A survey of band gap and effective electron mass in crystals of space group P3m1 that contain sulfur

For 13 crystals of space group P3m1 that contain sulfur we collect here the band gap and effective electron mass, obtained from calculations with mBJ in VASP. Before these calculations, all structures were relaxed with PBEsol. Unlike the other columns, the mean atomic mass is not calculated but read off from the formula.

| crystal | band gap (eV) | electron mass (mₑ) | mean atomic mass (u) |
|---|---|---|---|
| MgPbS2 | 2.0 | 0.64 | 74 |
| ZnPbS2 | 1.5 | 0.57 | 84 |
| ZnPbSeS | 1.4 | 0.55 | 96 |
| CdPbSeS | 1.9 | 0.48 | 108 |
| Mg6Cd2Se3S5 | 2.7 | 0.38 | 48 |
| LiAlS2 | 2.6 | 0.34 | 25 |
| Mg3ZnSe2S2 | 3.6 | 0.32 | 45 |
| Mg4Te2SeS | 2.9 | 0.31 | 58 |
| LiGaS2 | 1.9 | 0.30 | 35 |
| MgZnS2 | 4.1 | 0.30 | 38 |
| MgZn2SeS2 | 3.3 | 0.26 | 50 |
| Cd4TeSeS2 | 1.2 | 0.21 | 90 |
| HgPbSeS | 1.2 | 0.21 | 130 |

Along ZnPbSeS 1.4 eV, CdPbSeS 1.9 eV, HgPbSeS 1.2 eV, in which one element descends its group of the periodic table, the band gap moves up and down rather than in one direction. Crystals with a higher mean atomic mass mostly show a smaller band gap, even if a few do not follow this pattern. A counterexample is provided by Mg4Te2SeS and LiGaS2. With a mean atomic mass of 58 u, Mg4Te2SeS lies above LiGaS2 at 35 u, but its band gap, at 2.9 eV, is larger than the 1.9 eV found for LiGaS2.